**Change in volume per atom and distance to the site's neighbours for aluminium-doped crystals**

This table holds calculated change in volume per atom and distance to the site's neighbours for 14 aluminium-doped crystals. The method was r2SCAN, and the program was the unnamed code.

| crystal | crystal structure | defect | change in volume (%) | mean distance to neighbours (Å) |
|---|---|---|---|---|
| Zr5Ga2C3 | R-3m | Al-doped, cell of 30 atoms | 0.36 | 3.18 |
| Hf2Ge | I4/mcm | Al-doped, cell of 24 atoms | 0.61 | 2.80 |
| InS | Pnnm | Al-doped, cell of 32 atoms | −8.58 | 2.71 |
| Ru | hcp | Al-doped, cell of 36 atoms | 0.18 | 2.70 |
| HgTe | zinc blende | Al-doped, cell of 32 atoms | −0.36 | 2.67 |
| Si2Ge2Sn | R3m | Al-doped, cell of 30 atoms | 0.49 | 2.54 |
| SiGe9 | I-4m2 | Al-doped, cell of 50 atoms | 0.46 | 2.46 |
| SrSi2 | P4_132 | Al-doped, cell of 24 atoms | 0.93 | 2.46 |
| Si2Ge3Sn | P3m1 | Al-doped, cell of 48 atoms | −1.04 | 2.44 |
| GaP | wurtzite | Al-doped, cell of 48 atoms | 0.08 | 2.36 |
| TaSiC2 | P3m1 | Al-doped, cell of 32 atoms | 0.95 | 2.03 |
| MgZnO2 | P4/mmm | Al-doped, cell of 32 atoms | 1.27 | 1.98 |
| LiTaO3 | R3c | Al-doped, cell of 40 atoms | 0.29 | 1.94 |
| BaGeB2O6 | R-3 | Al-doped, cell of 70 atoms | −0.27 | 1.89 |

No clear trend links the change in volume per atom to the distance to the site's neighbours here. The change in volume per atom is largest for Al-doped MgZnO2 and smallest for Al-doped InS. The two values are 1.27 % and −8.58 %. The distance to the site's neighbours hardly separates Al-doped InS (2.71 Å) from Al-doped Ru (2.70 Å). The change in volume per atom does, at −8.58 % and 0.18 %.